Calculated electron–phonon coupling constant, lattice parameter a and phonon-limited resistivity at 300 K of crystals of space group P4/mbm that contain silicon

This table brings together 9 crystals of space group P4/mbm that contain silicon and reports their electron–phonon coupling constant, lattice parameter a and phonon-limited resistivity at 300 K, which we compute with r2SCAN in the unnamed code.

| crystal | electron–phonon coupling λ | a (Å) | resistivity from phonons at 300 K (μΩ cm) |
|---|---|---|---|
| Zr2TiSi2 | 0.376 | 6.865 | 48.07 |
| Zr2WSi2 | 0.258 | 6.699 | 46.04 |
| Ti2WSi2 | 0.247 | 6.511 | 31.57 |
| Ti2TaSi2 | 0.207 | 6.681 | 18.26 |
| Ti2VSi2 | 0.187 | 6.447 | 21.83 |
| TiTa2Si2 | 0.177 | 6.626 | 25.91 |
| Zr2TaSi2 | 0.174 | 6.858 | 15.22 |
| Zr2NbSi2 | 0.172 | 6.884 | 14.38 |
| TiNb2Si2 | 0.156 | 6.667 | 27.94 |

Zr2TiSi2 has the highest phonon-limited resistivity at 300 K in the table, 48.07 μΩ cm, and Zr2NbSi2 the lowest, 14.38 μΩ cm. Crystals with a larger electron–phonon coupling constant tend to have a higher phonon-limited resistivity at 300 K as well. One exception involves Ti2TaSi2 and TiNb2Si2. Although Ti2TaSi2 has the larger electron–phonon coupling constant, with 0.207 against 0.156, its phonon-limited resistivity at 300 K of 18.26 μΩ cm is lower than that of TiNb2Si2, 27.94 μΩ cm.